**Calculated work function and surface energy of films that contain calcium**

The following table gives calculated values for 6 films that contain calcium: the work function and surface energy, obtained with LDA in Quantum ESPRESSO.

```
crystal          crystal structure    film  work function (eV)  surface energy (J/m²)
CaSn(010)                     Cmcm  11.3 Å                2.75                   0.51
Ca2Au2Pb(100)               P4/mbm   7.8 Å                3.50                   1.01
CaHfPt2(010)                  Amm2   6.8 Å                3.62                   1.49
CaZrAl2Pb2(100)               I4mm   6.4 Å                3.93                   1.06
CaZnBeGe2(100)              P4/nmm   4.0 Å                4.13                   1.07
Ca2CuCl2O2(100)             I4/mmm   5.7 Å                4.84                   1.09
```

- Of the crystals in the table, Ca2CuCl2O2(100) has the largest work function (4.84 eV) and CaSn(010) has the smallest work function (2.75 eV).
- On the whole, the work function and the surface energy rise together: where the work function is larger, the surface energy is mostly higher too.
- The trend does not hold for CaZnBeGe2(100) and CaHfPt2(010). Although CaZnBeGe2(100) has the larger work function, 4.13 eV compared with 3.62 eV, its surface energy of 1.07 J/m² is lower than that of CaHfPt2(010), 1.49 J/m².